# Calculated volume per atom, entropy at 298 K, lattice parameter c and heat capacity at 300 K for crystals of space group Cmc2_1 that contain oxygen

The values in the following table are volume per atom, entropy at 298 K, lattice parameter c and heat capacity at 300 K for 6 crystals of space group Cmc2_1 that contain oxygen, all computed with PET-OMAD-S in UPET 0.3.1.

```json
[
  {"crystal": "Si2As2O", "volume per atom (Å³)": 19.6, "entropy at 298 K (J/(K·mol of atoms))": 24.6, "c (Å)": 6.02, "isobaric heat capacity at 300 K (J/(K·mol of atoms))": 20.37},
  {"crystal": "Si2P2O", "volume per atom (Å³)": 18.2, "entropy at 298 K (J/(K·mol of atoms))": 19.2, "c (Å)": 5.83, "isobaric heat capacity at 300 K (J/(K·mol of atoms))": 18.98},
  {"crystal": "Cu2SiO3", "volume per atom (Å³)": 11.8, "entropy at 298 K (J/(K·mol of atoms))": 22.5, "c (Å)": 5.02, "isobaric heat capacity at 300 K (J/(K·mol of atoms))": 18.41},
  {"crystal": "Li2SiO3", "volume per atom (Å³)": 9.8, "entropy at 298 K (J/(K·mol of atoms))": 13.4, "c (Å)": 4.67, "isobaric heat capacity at 300 K (J/(K·mol of atoms))": 16.85},
  {"crystal": "Al2O3", "volume per atom (Å³)": 13.3, "entropy at 298 K (J/(K·mol of atoms))": 14.3, "c (Å)": 4.94, "isobaric heat capacity at 300 K (J/(K·mol of atoms))": 16.30},
  {"crystal": "Si2N2O", "volume per atom (Å³)": 12.0, "entropy at 298 K (J/(K·mol of atoms))": 11.0, "c (Å)": 4.87, "isobaric heat capacity at 300 K (J/(K·mol of atoms))": 14.05}
]
```

Crystals with a higher entropy at 298 K tend to have a larger lattice parameter c as well, though not in every case. Cu2SiO3 and Si2P2O go against this tendency. Cu2SiO3 has the higher entropy at 298 K (22.5 J/(K·mol of atoms) against 19.2 J/(K·mol of atoms)), yet its lattice parameter c is smaller (5.02 Å against 5.83 Å). The series Si2N2O 4.87 Å, Si2P2O 5.83 Å, Si2As2O 6.02 Å shows the lattice parameter c increasing with each step down the group.